## Band gap and ionisation energy calculated for films that contain nitrogen

We calculated the band gap and ionisation energy of 14 films that contain nitrogen with PBEsol in VASP. The results are collected in the table.

```
crystal            crystal structure                     film  band gap (eV)  ionisation energy (eV)
HfWN2O2(010)                      Pc                   15.1 Å          1.610                    6.60
GaIn3N4(11-20)                   R3m                    8.6 Å          0.459                    5.21
Sc2Al3GaN6(10-10)                  –   9 Å, Sc at the surface          2.123                    3.86
Sc2AlInN4(010)                    Cm                    6.3 Å          0.956                    4.20
GaInN2(11-20)                    R3m                    5.0 Å          0.583                    5.18
ScGaN2(100)                   Pmn2_1                    5.0 Å          1.833                    4.52
InN(110)                           –  11 Å, In at the surface          0.427                    5.29
TaNO(110)                       C2/m                    3.7 Å          2.297                    6.40
Ga5B2N7(110)                       –   11 Å, B at the surface          1.305                    6.25
Sc2AlIn3N6(010)                    –   10 Å, N at the surface          0.416                    4.01
ScAlN2(11-20)                   P3m1                    6.7 Å          2.272                    4.44
GaAgBrN(11-20)                   R3m                   10.0 Å          0.690                    6.23
Y2AlGaN4(010)                     Cm                    3.5 Å          1.771                    3.82
Si6P2N4O3(010)                     –    8 Å, P at the surface          1.403                    5.41
```

For these crystals, the band gap and the ionisation energy appear unrelated. For TaNO(110) and ScAlN2(11-20), the band gap is 2.297 eV and 2.272 eV, nearly the same, whereas the ionisation energy is 6.40 eV and 4.44 eV. The 5 crystals that contain indium have a mean band gap of 0.568 eV. For the others, the mean is 1.700 eV. The largest band gap belongs to TaNO(110) (2.297 eV). The smallest belongs to Sc2AlIn3N6(010) (0.416 eV).